This entry collects calculated values of the transverse speed of sound, mean nearest-neighbour distance, elastic constant C33 and bulk modulus for 8 crystals that contain indium. All calculations were carried out in SevenNet at the SevenNet-0 level.

| crystal | transverse speed of sound (km/s) | mean nearest-neighbour distance (Å) | C33 (GPa) | bulk modulus (GPa) |
|---|---|---|---|---|
| Al2Ga3InN6 (P3m1) | 4.0 | 1.95 | 321.26 | 175.1 |
| Sc4InN5 (R-3m) | 4.2 | 2.26 | 300.73 | 175.4 |
| ScInN2 (P4/nmm) | 3.8 | 2.26 | 253.66 | 180.4 |
| ScAl2InO6 (R3) | 4.2 | 1.94 | 228.09 | 170.9 |
| AlInAsP (P3m1) | 2.5 | 2.49 | 113.63 | 65.3 |
| Li2ScInO4 (I-4m2) | 3.4 | 2.15 | 80.45 | 95.9 |
| In2AsP (R3m) | 2.1 | 2.60 | 80.10 | 49.7 |
| InAuTeSe (R3m) | 1.0 | 2.67 | 28.82 | 24.0 |

Among the crystals listed, InAuTeSe has the largest mean nearest-neighbour distance, at 2.67 Å, and ScAl2InO6 the smallest, at 1.94 Å. In general, a larger mean nearest-neighbour distance goes together with a lower transverse speed of sound in this set, although the relation is not strict. The tendency does not hold for Sc4InN5 and Al2Ga3InN6. With a mean nearest-neighbour distance of 2.26 Å, Sc4InN5 exceeds Al2Ga3InN6 (1.95 Å) in this respect, but its transverse speed of sound of 4.2 km/s is higher than that of Al2Ga3InN6, which is 4.0 km/s. Whether each of these crystals can actually be synthesized is not shown by such calculations. Some are known only as hypothetical structures.